### Values of volume per atom and maximum atomic spin moment for crystals that contain fluorine

This table gives calculated volume per atom and maximum atomic spin moment for 13 crystals that contain fluorine. The calculations used PBE+U and were run in VASP 6.6.1.

| crystal | structure | volume per atom (Å³) | max. spin moment of an atom (μB) |
|---|---|---|---|
| KFePdF5 | Imma | 16.03 | 3.79 |
| CoNiAgF6 | P4_2nm | 12.87 | 2.92 |
| NiWO3F2 | Cmcm | 13.15 | 1.84 |
| SrCrCuF6 | P-31c | 15.20 | 2.96 |
| Rb4MnCo3F12 | Cmmm | 14.92 | 4.67 |
| Co4OF6 | Ccce | 11.11 | 2.77 |
| VFeAgF6 | P4_2nm | 14.14 | 3.79 |
| SrMnFeF7 | C2 | 13.97 | 4.66 |
| Li4V3Ag2F18 | C2/m | 14.39 | 1.01 |
| Cs4Mn3CoF12 | R-3m | 17.80 | 4.66 |
| Ca2Mn2Ni5F18 | P-1 | 12.61 | 4.67 |
| NiSeO3F | P2_1/c | 12.90 | 1.74 |
| LiYFeF6 | Cc | 13.03 | 3.79 |

The volume per atom of Cs4Mn3CoF12 is 17.80 Å³, that of Ca2Mn2Ni5F18 is 12.61 Å³, even though their maximum atomic spin moment is nearly identical (4.66 μB and 4.67 μB). Knowing the maximum atomic spin moment of a crystal in this table gives little indication of its volume per atom. For the 4 crystals that contain manganese, the mean maximum atomic spin moment comes to 4.67 μB, whereas the other crystals average 2.73 μB.

It remains open, from calculations like these, whether each crystal can be made. Some of them exist only on paper.